The table lists the shear modulus, Poisson's ratio and transverse speed of sound of 12 crystals of three elements, calculated with Stillinger-Weber in LAMMPS.

| crystal | structure | shear modulus (GPa) | Poisson's ratio | transverse speed of sound (km/s) |
|---|---|---|---|---|
| ZnCd2S3 | I-4m2 | 35.2 | 0.28 | 2.8 |
| Cd5HgSe6 | P31m | 28.9 | 0.27 | 2.2 |
| Cd4Te3S | P-43m | 23.2 | 0.29 | 2.0 |
| Cd4Te3S | Pmm2 | 22.9 | 0.29 | 2.0 |
| Hg3SeS2 | P31m | 22.2 | 0.34 | 1.7 |
| Cd5Te4Se | R3m | 21.5 | 0.29 | 1.9 |
| Cd5HgTe6 | P31m | 18.9 | 0.31 | 1.7 |
| Cd2HgTe3 | P3m1 | 18.0 | 0.31 | 1.7 |
| Zn2HgTe3 | Imm2 | 17.8 | 0.34 | 1.6 |
| Hg4TeSe3 | P-43m | 17.4 | 0.34 | 1.5 |
| HgZnTe2 | P3m1 | 17.1 | 0.34 | 1.6 |
| CdHg4Te5 | Imm2 | 15.4 | 0.34 | 1.4 |

The highest shear modulus was found for ZnCd2S3, at 35.2 GPa. The lowest shear modulus belonged to CdHg4Te5, at 15.4 GPa. Crystals with a higher shear modulus mostly had a higher transverse speed of sound as well. Hg3SeS2 and Cd5Te4Se did not follow this tendency. Hg3SeS2 had the higher shear modulus of the two (22.2 GPa against 21.5 GPa), but its transverse speed of sound of 1.7 km/s was lower than the 1.9 km/s of Cd5Te4Se. Averaged over the 9 crystals that contain tellurium, the shear modulus was 19.1 GPa. For the remaining crystals the mean was 28.8 GPa.